# Computed band gap and effective electron mass for crystals of space group P-4m2 that contain nitrogen

Below are calculated values for 9 crystals of space group P-4m2 that contain nitrogen. The table gives the band gap and effective electron mass, computed with PBE in FLEUR. The formula alone gives the mean atomic mass. No calculation was needed for it.

```
crystal   mean atomic mass (u)  band gap (eV)  electron mass (mₑ)
AlBN2                       16           3.05                0.42
B2PN                        17           0.48                0.29
RbMgScN2                    37           1.29                0.38
InBN2                       38           0.69                0.14
RbCaScN2                    40           1.12                0.41
RbScZnN2                    45           0.77                0.28
YGaN2                       47           0.40                0.22
ScInN2                      47           1.21                0.27
RbScCdN2                    54           0.37                0.25
```

Of all crystals in the table, AlBN2 has the largest effective electron mass and InBN2 the smallest. Crystals with a larger band gap mostly have a larger effective electron mass as well. InBN2 and RbScCdN2 go against this. InBN2 has a larger band gap (0.69 eV against 0.37 eV), yet its effective electron mass is smaller (0.14 mₑ against 0.25 mₑ). ScInN2 and B2PN also break the trend. ScInN2 has the larger band gap (1.21 eV against 0.48 eV), but its effective electron mass is smaller (0.27 mₑ against 0.29 mₑ).